# Distance to the site's neighbours and substitution energy of arsenic-doped crystals

This brief covers 8 arsenic-doped crystals. For each, it gives distance to the site's neighbours and substitution energy. The values come from LDA calculations run in CP2K.

```
crystal       crystal structure                                                                 defect  mean distance to neighbours (Å)  substitution energy (eV)
Te                           C2  As-doped, +1.5% biaxial strain in the (11-20) plane, cell of 24 atoms                           2.7833                      0.54
Sc2Ge3Te3Se3               C2/m                                             As-doped, cell of 33 atoms                           2.7144                      0.69
TiMoSeS3                   P3m1                                             As-doped, cell of 24 atoms                           2.5843                      2.30
In2SeS                      R3m                                             As-doped, cell of 32 atoms                           2.5694                      1.79
Cd3TeSe2                   P3m1                                             As-doped, cell of 54 atoms                           2.5394                      1.63
Si5Sn                      P3m1                                             As-doped, cell of 24 atoms                           2.5119                      0.34
MoSeS                     P-3m1                                             As-doped, cell of 36 atoms                           2.5092                      1.90
Ga3P2N                     P3m1                                             As-doped, cell of 24 atoms                           2.4205                     -0.49
```

No crystal here exceeds As-doped TiMoSeS3 in substitution energy, at 2.30 eV. None falls below As-doped Ga3P2N, at -0.49 eV. The distance to the site's neighbours and the substitution energy show no clear relation in this table. As-doped Si5Sn and As-doped MoSeS have nearly the same distance to the site's neighbours: 2.5119 Å and 2.5092 Å. Their substitution energies differ clearly: 0.34 eV and 1.90 eV. A mean substitution energy of 1.66 eV holds for the 5 crystals that contain selenium. The remaining ones average 0.13 eV.

The defects carry no charge. The energies assume atoms are exchanged with the pure elements.